We calculated the elastic constant C13 and longitudinal speed of sound of 15 crystals that contain aluminium with MACE-MPA-0 in MACE and list the results below.

| crystal | structure | C13 (GPa) | longitudinal speed of sound (km/s) |
|---|---|---|---|
| Lu2ScAlO6 | P4/mmm | 87 | 6.5 |
| VAlN2 | P-4m2 | 128 | 7.3 |
| Zn2AlAgTe4 | I-42m | 35 | 3.5 |
| AlGa2InSb4 | P3m1 | 26 | 3.9 |
| Ti2AlCuO6 | R3 | 107 | 7.9 |
| TiAlAgTe4 | I-4 | 17 | 2.3 |
| TiAl2Ru3 | P-3m1 | 140 | 6.7 |
| Al2Ru | I4/mmm | 113 | 7.2 |
| Ti2AlCu | I4/mmm | 96 | 5.8 |
| AlGa3Sb3As | R3m | 27 | 4.1 |
| La2ScAlO6 | R-3 | 100 | 6.6 |
| AlCd2Cu5 | I4/mmm | 99 | 4.3 |
| AlCo2Rh | R-3m | 104 | 5.9 |
| AlAg2BS4 | I-4 | 60 | 5.0 |
| Al8InPb3 | P-3m1 | 40 | 3.0 |

Ordered by elastic constant C13, the crystals fall roughly into the same order of longitudinal speed of sound. TiAl2Ru3 is an exception: its elastic constant C13 is higher than that of Ti2AlCuO6 (140 GPa against 107 GPa), yet its longitudinal speed of sound is lower (6.7 km/s against 7.9 km/s). No crystal in the table exceeds Ti2AlCuO6 in longitudinal speed of sound, at 7.9 km/s, and none falls below TiAlAgTe4, at 2.3 km/s. The calculations leave open whether each of these crystals can be made, and several exist only as theoretical structures.